# Computed band gaps for crystals of space group R3m

Calculated values, RPBE in ABINIT: band gaps for 6 crystals of space group R3m, one row per crystal. Geometries: relaxed earlier with r2SCAN, then kept fixed for these calculations. The mean atomic mass is not a result of the calculations. It follows from the formula.

```
crystal     mean atomic mass (u)  band gap (eV)
Ga2SbAs                       84           0.00
HgSnCO                        87           0.00
HgGeSnO                      102           0.00
K4ZnAsP                       47           1.06
Ti3ZnCdO8                     35           2.10
K2SeBr3Cl3                    56           2.11
```

Where the band gap is larger, the mean atomic mass is usually lower. The rule is not strict. I note K2SeBr3Cl3 as an exception. Against K4ZnAsP, it has the larger band gap (2.11 eV against 1.06 eV), while its mean atomic mass is higher (56 u against 47 u). A caveat: calculations of this kind don't show which of these crystals can be made, and a few exist only in theory.